Computed band gap, lattice parameter c and volume per atom for crystals of space group Pmn2_1

I computed the band gap, lattice parameter c and volume per atom for 6 crystals of space group Pmn2_1 with PBE+D3, using SIESTA, and collect the results in the following table.

| crystal | band gap (eV) | c (Å) | volume per atom (Å³) |
|---|---|---|---|
| Al2AsP | 1.421 | 5.61 | 22.1 |
| CaMgF4 | 6.336 | 6.73 | 11.5 |
| CdSO4 | 2.939 | 4.79 | 12.5 |
| ZnCdTe2 | 1.080 | 7.24 | 31.2 |
| LiAgF2 | 1.166 | 5.04 | 13.4 |
| AlHO2 | 5.957 | 4.73 | 7.1 |

Crystals with a larger volume per atom mostly have a smaller band gap. One counterexample is Al2AsP compared with LiAgF2. Its volume per atom is larger (22.1 Å³ versus 13.4 Å³), while its band gap is larger (1.421 eV versus 1.166 eV).